What follows are the calculated surface energy, ionisation energy and electron affinity of 14 films with (110) faces. The method was PBEsol, and the program was VASP.

```
crystal        crystal structure    film  surface energy (J/m²)  ionisation energy (eV)  electron affinity (eV)
TlCuSe2(110)               I-42d   6.2 Å                  0.355                     5.0                   4.742
AlAgSe2(110)               I-42d  10.4 Å                  0.383                     5.8                   4.146
InSb(110)            zinc blende  11.5 Å                  0.447                     4.5                   3.983
GeS2(110)                  I-42d   7.9 Å                  0.589                     6.6                   4.668
GaAs(110)            zinc blende  22.0 Å                  0.693                     4.9                   4.199
PbO2(110)                 rutile  10.6 Å                  0.733                     7.3                   7.184
SrCaOsH6(110)              F-43m  10.4 Å                  0.764                     4.0                   1.958
ZnCuO2(110)                 Pmma   7.9 Å                  0.860                     4.8                   4.735
HfTiO4(110)             I4_1/amd   9.5 Å                  0.966                     7.5                   4.388
GaAlAs2(110)              Pmn2_1  10.8 Å                  1.061                     4.9                   3.998
GeO2(110)                 rutile   9.4 Å                  1.130                     7.7                   6.434
WSiO4(110)                I4_1md   6.5 Å                  1.233                     4.8                   4.477
SiO2(110)                  I-42d   8.8 Å                  2.049                     8.2                   4.499
ScN(110)               rock salt  12.7 Å                  2.889                     3.3                   3.245
```

There is a clear tendency here. The ionisation energy is usually higher when the electron affinity is larger. ZnCuO2(110) and AlAgSe2(110) go against this tendency. ZnCuO2(110) has the larger electron affinity, 4.735 eV against 4.146 eV. Yet its ionisation energy is lower, 4.8 eV against 5.8 eV.

One more pair runs against the pattern, TlCuSe2(110) and HfTiO4(110). Of the two, TlCuSe2(110) has the larger electron affinity, 4.742 eV against 4.388 eV. Its ionisation energy is still lower, at 5.0 eV compared with 7.5 eV for HfTiO4(110). WSiO4(110) and SiO2(110) have nearly the same electron affinity, 4.477 eV and 4.499 eV. Their ionisation energy differs clearly, 4.8 eV against 8.2 eV. The 6 crystals that contain oxygen have a mean ionisation energy of 6.7 eV. The others average 4.9 eV.